# A table of lattice parameter b and density for crystals of space group Pmc2_1

Below you will find 9 crystals of space group Pmc2_1, together with their lattice parameter b and density. These numbers were calculated using the unnamed plane-wave code and r2SCAN+D3(BJ)-ATM. Unlike the other columns, the mean atomic mass is simply worked out from the formula of each crystal.

| crystal | mean atomic mass (u) | b (Å) | density (g/cm³) |
|---|---|---|---|
| MgZnSe2 | 62 | 7.105 | 4.25 |
| CaAlNO | 24 | 6.260 | 3.05 |
| MgZnO2 | 30 | 5.601 | 4.31 |
| H4CSN2 | 10 | 5.485 | 1.48 |
| ZnAlNO | 31 | 5.501 | 4.64 |
| AlCdNO | 42 | 5.996 | 5.56 |
| Zr2S3O | 49 | 7.418 | 5.14 |
| MgZnTe2 | 86 | 7.689 | 4.66 |
| MgZnS2 | 38 | 6.768 | 3.06 |

As a rule, crystals with a higher mean atomic mass also have a larger lattice parameter b, though there are exceptions. Compare ZnAlNO with CaAlNO. Although ZnAlNO has the higher mean atomic mass of the two (31 u and 24 u), its lattice parameter b of 5.501 Å is smaller than the 6.260 Å of CaAlNO. The 4 crystals that contain nitrogen have a mean lattice parameter b of 5.811 Å, while the rest have a mean of 6.916 Å.